Calculated densities of states near the Fermi level of crystals that contain gallium

The table lists the densities of states near the Fermi level of 12 crystals that contain gallium, as calculated with r2SCAN+rVV10 in VASP. The geometries used here were obtained from an earlier relaxation with LDA. Unlike the other columns, the mean atomic mass follows from the formula alone.

| crystal | structure | DOS within 0.2 eV of the Fermi level (states/eV per atom) | mean atomic mass (u) |
|---|---|---|---|
| GaGeSbTe4 | I-4m2 | 0.41 | 110.6 |
| Ga5PbP4 | R3m | 0.09 | 68.0 |
| SmGa2Pd2 | I4/mmm | 1.23 | 100.5 |
| Ga5CdP4 | R3m | 0.25 | 58.5 |
| La2GaCdAg4 | R-3m | 0.50 | 111.4 |
| MgGa5P4 | R3m | 0.29 | 49.7 |
| GaIn3Bi4 | P-43m | 0.04 | 156.3 |
| Ga5InP4 | R3m | 0.06 | 58.7 |
| MnCrGa2 | Heusler | 0.42 | 61.6 |
| La2GaAg4Pb | R-3m | 0.25 | 123.3 |
| GaGeSbSe4 | I-4m2 | 0.25 | 82.9 |
| GaSi | zinc blende | 0.54 | 48.9 |

In these data, the density of states near the Fermi level gives no clear indication of the mean atomic mass. A mean density of states near the Fermi level of 0.17 states/eV per atom is found for the 4 crystals that contain phosphorus. For the others, the mean is 0.46 states/eV per atom.